Computed density, volume per atom and density of states near the Fermi level for crystals of space group I4/mmm

For 17 crystals of space group I4/mmm, the density, volume per atom and density of states near the Fermi level come from calculations with LDA in GPAW. The table collects them.

```
crystal   density (g/cm³)  volume per atom (Å³)  DOS within 0.2 eV of the Fermi level (states/eV per atom)
Al2Cu                 4.7                  13.9                                                       0.37
CaCu2Si2              4.8                  15.3                                                       0.30
Al2Ni                 4.9                  12.8                                                       0.25
Al2Co                 5.1                  12.2                                                       0.44
NaZn2Ge2              5.6                  17.9                                                       0.18
CaCu2Ge2              6.3                  16.4                                                       0.30
MoSi2                 6.4                  13.1                                                       0.09
ZrFe2Si2              6.6                  13.1                                                       0.76
BaNi2As2              7.1                  18.9                                                       0.75
CaPd2As2              7.4                  18.1                                                       0.36
LaPd2Si2              7.7                  17.5                                                       0.52
BaRh2Ge2              8.1                  20.1                                                       0.29
Zr2TaC3               9.4                  11.8                                                       0.24
VMo2                  9.5                  14.1                                                       0.53
Zr2HfN3               9.8                  11.4                                                       0.30
Bi2TeO2               9.9                  19.3                                                       0.04
Rh                   12.5                  13.6                                                       1.44
```

The density does not follow the density of states near the Fermi level in any clear way here. The highest density of states near the Fermi level belongs to Rh, at 1.44 states/eV per atom. The lowest belongs to Bi2TeO2, at 0.04 states/eV per atom.